Worked example with crystals that contain zirconium: birefringence and elastic constant C11

Below you will find 8 crystals that contain zirconium. Their birefringence and elastic constant C11 were calculated with PBEsol, and the unnamed code was the program used.

```
crystal              birefringence, extraordinary less ordinary index  C11 (GPa)
ZrO2 (fluorite)                                                 0.000      550.3
BaSrZr2O6 (Fm-3m)                                               0.000      332.7
Zr3Si3N8 (P-6)                                                  0.089      159.6
ZrO2 (P4_2/nmc)                                                -0.130      370.7
Ba2ZrPdO6 (Fm-3m)                                               0.000      328.9
Zr4PdPt3Ge4 (P-43m)                                             0.000      216.8
ZrHfO4 (P-4m2)                                                 -0.121      379.3
BaZr2PbO6 (Fm-3m)                                               0.000      322.4
```

Looking down the column, ZrO2 (fluorite) has the highest elastic constant C11 in the table (550.3 GPa), while Zr3Si3N8 has the lowest (159.6 GPa). One trend stands out: when the birefringence is higher, the elastic constant C11 is in most cases lower. Looking closely, ZrO2 (fluorite) and ZrO2 (P4_2/nmc) do not fit the pattern. The birefringence is 0.000 for ZrO2 (fluorite) and -0.130 for ZrO2 (P4_2/nmc), while the elastic constant C11 is 550.3 GPa for ZrO2 (fluorite) and 370.7 GPa for ZrO2 (P4_2/nmc), so the elastic constant C11 of ZrO2 (fluorite) is higher.